## Data brief: maximum gap near the Fermi level, outward shift of the neighbours, maximum shift of a host atom and defect formation energy of gallium vacancies

Below are 12 gallium vacancies with their maximum gap near the Fermi level, outward shift of the neighbours, maximum shift of a host atom and defect formation energy. All values were calculated with PBEsol using the unnamed code.

| crystal | crystal structure | defect | max. gap near the Fermi level (eV) | mean outward shift of neighbours (Å) | max. shift of a host atom (Å) | defect formation energy (eV) |
|---|---|---|---|---|---|---|
| AlGaO3 | Cm | Ga vacancy (6-fold site), cell of 29 atoms | 3.198 | 0.191 | 0.4 | 9.613 |
| GaInO3 | Cm | Ga vacancy (4-fold site), cell of 29 atoms | 1.140 | 0.387 | 0.7 | 8.783 |
| GaAlN2 | Cm | Ga vacancy (site 1 of 3), cell of 35 atoms | 2.158 | 0.161 | 0.2 | 7.673 |
| Sc3GaN4 | P4/mmm | Ga vacancy, cell of 31 atoms | 0.226 | 0.171 | 0.2 | 4.721 |
| Al5Ga3AsP7 | R3m | Ga vacancy (site 2 of 3), cell of 47 atoms | 0.887 | −0.191 | 0.2 | 4.555 |
| Ga5InP6 | Cm | Ga vacancy (site 3 of 3), cell of 35 atoms | 1.297 | −0.167 | 0.3 | 4.332 |
| AlGaInP3 | C2 | Ga vacancy (site 1 of 2), cell of 35 atoms | 0.689 | −0.267 | 0.7 | 4.195 |
| Ga2InAsP2 | Imm2 | Ga vacancy, cell of 29 atoms | 0.666 | −0.255 | 0.5 | 3.823 |
| Ga3AlAs4 | P-4m2 | Ga vacancy (site 2 of 2), +1% biaxial strain in the (001) plane, cell of 31 atoms | 0.576 | −0.226 | 0.2 | 3.329 |
| GaAlP2 | R3m | Ga vacancy, cell of 27 atoms | 0.294 | −0.003 | 0.5 | 3.099 |
| GaAs | Cmc2_1 | Ga vacancy, +1% biaxial strain in the (10-10) plane, cell of 31 atoms | 0.245 | −0.273 | 0.3 | 2.580 |
| Ga2Ag2Te3S | C2 | Ga vacancy, cell of 31 atoms | 0.420 | −0.226 | 0.4 | 2.425 |

The Ga vacancy in AlGaO3 has the largest maximum gap near the Fermi level (3.198 eV), while the Ga vacancy in Sc3GaN4 has the smallest maximum gap near the Fermi level (0.226 eV). The defect formation energy and the maximum gap near the Fermi level broadly move together: crystals with a higher defect formation energy generally have a larger maximum gap near the Fermi level. For the Ga vacancy in Sc3GaN4 and the Ga vacancy in Ga2InAsP2 the order is different: the Ga vacancy in Sc3GaN4 has the higher defect formation energy (4.721 eV versus 3.823 eV), while its maximum gap near the Fermi level (0.226 eV) is smaller than that of the Ga vacancy in Ga2InAsP2 (0.666 eV). Only neutral defects are considered, with atoms exchanged with the pure elements.